# Computed volume per atom and minimum optical phonon frequency of selected crystals of space group P-3m1

Using PBEsol as implemented in VASP, the volume per atom and minimum optical phonon frequency of 13 crystals of space group P-3m1 were calculated. The results are shown below.

| crystal | volume per atom (Å³) | min. optical phonon at Γ (cm⁻¹) |
|---|---|---|
| SrAg2Te2 | 28.04 | 31.9 |
| KAu3Se2 | 26.98 | 39.5 |
| SrAg2S2 | 21.28 | 63.9 |
| K3NaSe2O8 | 15.96 | 25.1 |
| Lu2GaInO6 | 13.42 | -65.8 |
| Ca3ZrTi2O9 | 12.26 | -191.7 |
| Zr3CN2 | 12.14 | 143.1 |
| Hf3CN2 | 11.63 | 105.7 |
| HfNb2CN2 | 10.98 | 114.6 |
| HfTi2C3 | 10.69 | 167.9 |
| Ti2CN4 | 10.34 | 164.4 |
| NaLi2H3 | 9.78 | 156.1 |
| Ti3CN2 | 9.50 | 182.2 |

Crystals with a larger volume per atom mostly have a lower minimum optical phonon frequency. Not every pair follows the pattern. For KAu3Se2 and Ca3ZrTi2O9, the volumes per atom are 26.98 Å³ and 12.26 Å³, so KAu3Se2 has the larger volume per atom, yet the minimum optical phonon frequencies are 39.5 cm⁻¹ and -191.7 cm⁻¹, and the minimum optical phonon frequency of KAu3Se2 is the higher one. A further case of this kind is SrAg2Te2 compared with Lu2GaInO6. Although SrAg2Te2 has the larger volume per atom of the two, at 28.04 Å³ against 13.42 Å³, its minimum optical phonon frequency is higher, at 31.9 cm⁻¹ against -65.8 cm⁻¹. Among the 3 crystals that contain oxygen, the minimum optical phonon frequency averages -77.5 cm⁻¹, while the others average 116.9 cm⁻¹.

When reading the phonon table, a negative frequency should be taken as an imaginary one. Its presence means that this form of the structure is not stable.